Calculated maximum atomic spin moment and work function of films that contain oxygen

The table below lists maximum atomic spin moment and work function for 7 films that contain oxygen. All values were calculated at the AM05 level with SIESTA. Geometry relaxation had been carried out with PBEsol and was not repeated here.

```json
[
  {"crystal": "Sr2VO4(001)", "crystal structure": "I4/mmm", "film": "18.8 Å", "max. spin moment of an atom (μB)": 0.7, "work function (eV)": 1.199},
  {"crystal": "NbMnO4(100)", "crystal structure": "I-4m2", "film": "7.8 Å", "max. spin moment of an atom (μB)": 3.7, "work function (eV)": 5.215},
  {"crystal": "TiVO4(010)", "crystal structure": "Cmmm", "film": "9.8 Å", "max. spin moment of an atom (μB)": 1.3, "work function (eV)": 5.047},
  {"crystal": "Ta2FeO6(100)", "crystal structure": "P4_2/mnm", "film": "4.8 Å", "max. spin moment of an atom (μB)": 3.5, "work function (eV)": 4.617},
  {"crystal": "Fe2O3(0001)", "crystal structure": "R-3c", "film": "6.6 Å", "max. spin moment of an atom (μB)": 3.5, "work function (eV)": 3.878},
  {"crystal": "Ba2Mn2Se2OF2(100)", "crystal structure": "I4/mmm", "film": "6.4 Å", "max. spin moment of an atom (μB)": 4.3, "work function (eV)": 2.268},
  {"crystal": "NbCrO4(100)", "crystal structure": "I-4m2", "film": "5.8 Å", "max. spin moment of an atom (μB)": 2.7, "work function (eV)": 4.393}
]
```

In this table the work function is largest for NbMnO4(100) and smallest for Sr2VO4(001), with values of 5.215 eV and 1.199 eV. The maximum atomic spin moment and the work function show no consistent trend with respect to each other here.